**Table of crystals of three elements: density and volume per atom**

Calculated density and volume per atom are given for 10 crystals of three elements. The calculations were done with PBE in VASP 6.6.1. The column of mean atomic mass comes from the formula, not from the calculations.

```
crystal,structure,density (g/cm³),mean atomic mass (u),volume per atom (Å³)
CaScB2,P4/mmm,2.968,27,14.92
Al3Ga3N2,P4/mmm,3.390,40,19.48
MgRuO,P-6m2,5.767,47,13.57
Al5GaAs6,Cm,3.842,55,23.56
Ga2SnO,P4/mmm,6.526,69,17.44
PbTeS4,P-3m1,4.706,77,27.23
Cd3SnO,Immm,6.330,94,24.76
Cu5Au8Ru7,P1,14.266,130,15.14
SnBi2O,Cmmm,9.817,138,23.37
HfW3Si,Cmmm,10.449,152,24.10
```

The density ranges from 2.968 g/cm³ for CaScB2 to 14.266 g/cm³ for Cu5Au8Ru7. Crystals with a higher mean atomic mass mostly have a higher density as well. This is a tendency, not a strict rule. Al5GaAs6 is an exception. Its mean atomic mass is higher than that of MgRuO (55 u against 47 u). Yet its density, 3.842 g/cm³, is lower than that of MgRuO, 5.767 g/cm³. Why is Al5GaAs6 less dense than MgRuO despite heavier atoms? The volume per atom is 23.56 Å³ for Al5GaAs6 and 13.57 Å³ for MgRuO. Density equals the mean atomic mass divided by this volume, so the larger volume of Al5GaAs6 explains the result. The crystals that contain gallium number 3. A mean density of 4.586 g/cm³ is found for them, against 7.758 g/cm³ for the rest.